This step of the workflow collects the change in volume per atom and distance to the site's neighbours of 14 lanthanum-doped crystals that contain oxygen, each calculated with r2SCAN using the unnamed plane-wave code.

\begin{tabular}{lrrrr}
\hline
crystal & crystal structure & defect & change in volume (\%) & mean distance to neighbours (Å) \\
\hline
SrSc2O4 & Cmcm & La-doped, cell of 42 atoms & -0.04 & 2.474 \\
SrCu2O3 & Pmmn & La-doped, cell of 48 atoms & 0.00 & 2.559 \\
SrTiO3 & I4/mcm & La-doped, cell of 40 atoms & 0.25 & 2.724 \\
SrO2 & Cmcm & La-doped, cell of 36 atoms & 0.33 & 2.483 \\
BaBiO3 & C2/m & La-doped, cell of 30 atoms & 0.35 & 2.460 \\
ThSiO4 & I4\_1/amd & La-doped, cell of 48 atoms & 0.57 & 2.482 \\
Y3TaO7 & Cmcm & La-doped, cell of 44 atoms & 1.13 & 2.547 \\
CaCu2O3 & Pmmn & La-doped, cell of 48 atoms & 1.59 & 2.452 \\
WO3 & P4/nmm & La-doped, cell of 32 atoms & 2.91 & 2.330 \\
Mg2Zn5O7 & R3m & La-doped, cell of 42 atoms & 3.82 & 2.268 \\
ScNbO4 & P2/c & La-doped, cell of 24 atoms & 4.43 & 2.388 \\
Mg2Zn3O5 & R-3m & La-doped, cell of 40 atoms & 6.83 & 2.313 \\
TiO2 & I4\_1/amd & La-doped, cell of 30 atoms & 7.59 & 2.316 \\
MgZnO2 & P4/mmm & La-doped, cell of 32 atoms & 8.28 & 2.345 \\
\hline
\end{tabular}

The distance to the site's neighbours mostly runs against the change in volume per atom, so that a larger change in volume per atom tends to come with a smaller distance to the site's neighbours. This does not hold for La-doped MgZnO2 and La-doped Mg2Zn5O7. Although La-doped MgZnO2 has the larger change in volume per atom of the two (8.28 % against 3.82 %), its distance to the site's neighbours is larger, at 2.345 Å against 2.268 Å. Taken together, the 3 crystals in the table that contain zinc have a mean change in volume per atom of 6.31 %. For the other crystals, the mean is 1.74 %. Of the crystals in the table, La-doped MgZnO2 has the largest change in volume per atom, at 8.28 %, and La-doped SrSc2O4 has the smallest, at −0.04 %.